## Volume per atom, band gap and density across crystals of space group P-43m

Here we turn to 10 crystals of space group P-43m. Their volume per atom, band gap and density, as calculated with AM05 in SIESTA, are listed in the table that follows. Only the mean atomic mass stands apart from the calculated values, because it is determined by the formula.

```
crystal   volume per atom (Å³)  mean atomic mass (u)  band gap (eV)  density (g/cm³)
Si7Ge                   20.695                    34          0.345            2.700
InB3P4                  14.831                    34          0.000            3.795
NbCu3S4                 20.510                    51          1.717            4.167
NbCu3Se4                22.650                    75          1.412            5.493
Zn4Se3O                 19.313                    64          0.566            5.529
In4Sb3As                33.762                   112          0.000            5.530
HgPb3S4                 33.010                   119          0.210            5.976
NbCu3Te4                26.153                    99          0.939            6.301
Tl4MoS4                 28.270                   116          0.000            6.799
Hg4SeS3                 27.198                   122          0.000            7.460
```

In the table, In4Sb3As has the largest volume per atom and InB3P4 the smallest, with values of 33.762 Å³ and 14.831 Å³ respectively. The table suggests that the volume per atom generally follows the mean atomic mass: crystals whose mean atomic mass is higher mostly have a volume per atom that is larger too. Looking closely, Hg4SeS3 and In4Sb3As do not fit the pattern. The mean atomic mass is 122 u for Hg4SeS3 and 112 u for In4Sb3As, while the volume per atom is 27.198 Å³ for Hg4SeS3 and 33.762 Å³ for In4Sb3As, so the volume per atom of Hg4SeS3 is smaller. The crystals Zn4Se3O and Si7Ge also go against the tendency. With 64 u against 34 u, Zn4Se3O has the higher mean atomic mass of the two, but its volume per atom (19.313 Å³) is smaller than the 20.695 Å³ of Si7Ge.